Summary of elastic constant C44, volume per atom, bulk modulus and Debye temperature for crystals that contain phosphorus

The following table contains calculated values of the elastic constant C44, volume per atom, bulk modulus and Debye temperature for 10 crystals that contain phosphorus. The calculations were performed in UPET 0.3.1 with PET-OMAD-S.

| crystal | structure | C44 (GPa) | volume per atom (Å³) | bulk modulus (GPa) | elastic Debye temperature (K) |
|---|---|---|---|---|---|
| Si2BP | I-42d | 102.8 | 15.0 | 118.22 | 743 |
| Al3PN2 | I-4m2 | 93.9 | 13.2 | 143.73 | 678 |
| LiMgP | half-Heusler | 40.8 | 17.7 | 52.29 | 578 |
| Ga3P2N | P3m1 | 44.2 | 17.0 | 96.14 | 418 |
| Ir2P | antifluorite | 46.9 | 14.1 | 290.26 | 327 |
| GaInP2 | R3m | 29.9 | 22.7 | 70.08 | 322 |
| Ga7Sb3P4 | R3 | 32.9 | 23.2 | 64.26 | 317 |
| InP | wurtzite | 26.2 | 25.4 | 63.57 | 283 |
| Ga2In2Sb3P | R3m | 19.2 | 29.1 | 47.19 | 212 |
| InAuP2 | R3m | 6.8 | 22.8 | 80.51 | 156 |

Of the crystals in the table, Si2BP has the highest elastic constant C44, at 102.8 GPa, and InAuP2 has the lowest, at 6.8 GPa. As a rule, though not without exceptions, the crystals with the higher Debye temperature are also those with the higher elastic constant C44. This does not hold for LiMgP and Ir2P. The Debye temperature is 578 K for LiMgP and 327 K for Ir2P, whereas the elastic constant C44 is 40.8 GPa for LiMgP and 46.9 GPa for Ir2P, so that the elastic constant C44 of LiMgP is lower. A mean elastic constant C44 of 20.5 GPa is obtained for the 4 crystals that contain indium, against 60.2 GPa for all others.